This table collects calculated ionisation energy and minimum direct gap for 11 films that contain oxygen. The calculations were carried out in CP2K with PBE+D4. The crystal structures had already been relaxed with PBEsol before these calculations were done.

| crystal | crystal structure | film | ionisation energy (eV) | minimum direct gap (eV) |
|---|---|---|---|---|
| Ag2O(111) | Pn-3m | 8.1 Å | 5.12 | 0.563 |
| SrO(001) | rock salt | 10.3 Å | 3.51 | 2.614 |
| CaSb2O6(11-20) | P-31m | 10.5 Å | 7.11 | 1.713 |
| Sr4Sb2O(100) | I4/mmm | 9.9 Å | 2.71 | 0.434 |
| InCuO2(11-20) | P6_3/mmc | 5.0 Å | 4.50 | 0.213 |
| ZnO(10-10) | wurtzite | 5.6 Å | 5.88 | 1.368 |
| Ca4P2O(100) | I4/mmm | 11.1 Å | 2.88 | 0.185 |
| Ga2O3(100) | C2/m | 17.9 Å | 7.02 | 2.259 |
| Li2HIO(001) | Pnma | 6.5 Å | 5.97 | 4.061 |
| AlBiO3(11-20) | R3c | 10.7 Å | 5.96 | 2.259 |
| SiO2(101) | rutile | 9.0 Å | 7.22 | 3.853 |

Li2HIO(001) comes out with the largest minimum direct gap in the table, 4.061 eV, whilst Ca4P2O(100) has the smallest minimum direct gap, 0.185 eV. Broadly speaking, the minimum direct gap and the ionisation energy rise together, though there are some exceptions. SrO(001) and CaSb2O6(11-20) are a case where the tendency fails, since SrO(001) has the larger minimum direct gap (2.614 eV compared with 1.713 eV) but an ionisation energy that is lower (3.51 eV compared with 7.11 eV).